This table holds calculated effective electron mass and effective hole mass for 10 sheets that contain tin. I ran the calculations in VASP 6.6.1 at the rev-vdW-DF2 level.

```
crystal           form  electron mass (mₑ)  hole mass (mₑ)
SnPbO2        2 layers               0.526            4.50
SnPb3O4       2 layers               0.514            7.79
SnS2          2 layers               0.392            0.44
Sn2SeS3       2 layers               0.366            0.47
SnO           3 layers               0.356            2.29
ZnSnTe2       2 layers               0.343            0.17
SnSeS         2 layers               0.342            0.40
SnSe2         2 layers               0.308            0.33
Sn4SeS3       2 layers               0.181            0.24
Ge3SnSe4  single layer               0.180            0.20
```

- No crystal here has an effective electron mass above that of SnPbO2 (0.526 mₑ) or below that of Ge3SnSe4 (0.180 mₑ).
- I find that a larger effective electron mass usually goes with a larger effective hole mass here.
- One deviation concerns SnS2 and SnO: with 0.392 mₑ against 0.356 mₑ, SnS2 has the larger effective electron mass, yet its effective hole mass, 0.44 mₑ, is smaller than the 2.29 mₑ of SnO.